The table below lists the net spin moment per atom, work function, density of states near the Fermi level and surface energy of 11 films with (010) faces. I calculated all values with PBE in Quantum ESPRESSO.

```
crystal         crystal structure    film  net moment per atom (μB)  work function (eV)  DOS within 0.2 eV of the Fermi level (states/eV per atom)  surface energy (J/m²)
CoNiF4(010)                  Cmmm   6.7 Å                     0.833                5.99                                                       0.68                  0.439
TiRuO4(010)                  Cmmm  13.3 Å                     0.224                5.88                                                       0.50                  0.489
CrNiTe2(010)                 Imm2  17.1 Å                     0.825                4.57                                                       0.69                  0.649
CrFeTe2(010)                 Imm2   5.7 Å                     1.747                4.64                                                       0.68                  0.667
ScMnAu4(010)                 C2/m   3.6 Å                     0.750                4.35                                                       0.54                  1.189
Zr2Ti2VN5(010)               Immm   4.4 Å                     0.135                2.72                                                       0.58                  1.223
Zr2VCoH6(010)                Amm2   3.6 Å                     0.182                3.37                                                       0.48                  1.397
MnNiP(010)                   Pnma   6.9 Å                     1.097                4.60                                                       0.76                  1.618
Fe4Ni(010)                   Fmmm   6.0 Å                     2.328                4.78                                                       0.95                  2.263
MnRuP2(010)                Pmc2_1  12.2 Å                     0.179                4.24                                                       0.62                  2.312
Fe5Ni(010)                   Cmmm  18.1 Å                     2.326                4.75                                                       0.93                  2.470
```

On the whole, density of states near the Fermi level rises with net spin moment per atom in this table, though not in every case. There are exceptions, such as TiRuO4(010) and Zr2Ti2VN5(010): TiRuO4(010) has the larger net spin moment per atom (0.224 μB against 0.135 μB), yet its density of states near the Fermi level is lower (0.50 states/eV per atom against 0.58 states/eV per atom). ScMnAu4(010) and MnRuP2(010) do not follow the tendency either: ScMnAu4(010) has the larger net spin moment per atom (0.750 μB against 0.179 μB), yet its density of states near the Fermi level is lower (0.54 states/eV per atom against 0.62 states/eV per atom). A mean net spin moment per atom of 2.134 μB holds for the 3 crystals that contain iron, and one of 0.528 μB for all others.